This brief covers 7 crystals of space group I-4 that contain oxygen. Their elastic constant C11, maximum zone-centre phonon frequency without LO shift and mean nearest-neighbour distance were calculated with rigid-ion Morse, run in LAMMPS. Some of these crystals exist only on paper, and calculations like these do not show which of them can be made.

```
crystal    C11 (GPa)  max. phonon at Γ, no LO shift (cm⁻¹)  mean nearest-neighbour distance (Å)
Zr2TiSiO8      451.7                                 886.4                                1.800
SiGeSn2O8      297.7                                 884.4                                1.752
MgZn4O5        182.8                                 603.3                                1.965
Zn4SiGeO8      158.1                                 896.9                                1.747
Zn4SiSnO8      139.3                                 846.1                                1.810
Mg4SiGeO8      127.3                                 887.9                                1.753
Mg4SiSnO8      109.8                                 839.0                                1.815
```

The data show no evident relation between the mean nearest-neighbour distance and the elastic constant C11. The elastic constant C11 of Zr2TiSiO8 is the highest in the table, at 451.7 GPa, and that of Mg4SiSnO8 the lowest, at 109.8 GPa. Of the entries, 3 contain magnesium. Their mean elastic constant C11 is 140.0 GPa, compared with 261.7 GPa for the others. The mean nearest-neighbour distance is almost equal for SiGeSn2O8 and Mg4SiGeO8, at 1.752 Å and 1.753 Å, yet their elastic constant C11 differs clearly, 297.7 GPa against 127.3 GPa.